Table of band gap, elastic constant C44 and bulk modulus for crystals of space group R3m

The band gap, elastic constant C44 and bulk modulus given below were computed for 8 crystals of space group R3m at the PBE level, with the unnamed plane-wave code used for all runs.

```
crystal       band gap (eV)  C44 (GPa)  bulk modulus (GPa)
Pb4TeSe3               0.57         11                30.6
SnSeS                  0.61         19                34.0
Al2Ga2AsN3             0.00         17               125.4
V2MnCoBi2              0.27         50               131.9
V2MnCoSb2              0.17         70               154.6
SiSnC2                 0.98         98               157.9
Zn2AlGaIn2O8           1.37         61               159.0
V2MnCoAs2              0.18         81               180.5
```

A higher bulk modulus mostly goes together with a higher elastic constant C44 in this table. Exceptions exist, such as Al2Ga2AsN3 compared with SnSeS. The bulk modulus of Al2Ga2AsN3 (125.4 GPa) is higher than that of SnSeS (34.0 GPa), but its elastic constant C44 (17 GPa) is lower than 19 GPa. The lowest elastic constant C44 is obtained for Pb4TeSe3 (11 GPa) and the highest elastic constant C44 for SiSnC2 (98 GPa). A steady decrease in elastic constant C44 is seen when one element is replaced by the next one down its group: V2MnCoAs2 81 GPa, V2MnCoSb2 70 GPa, V2MnCoBi2 50 GPa.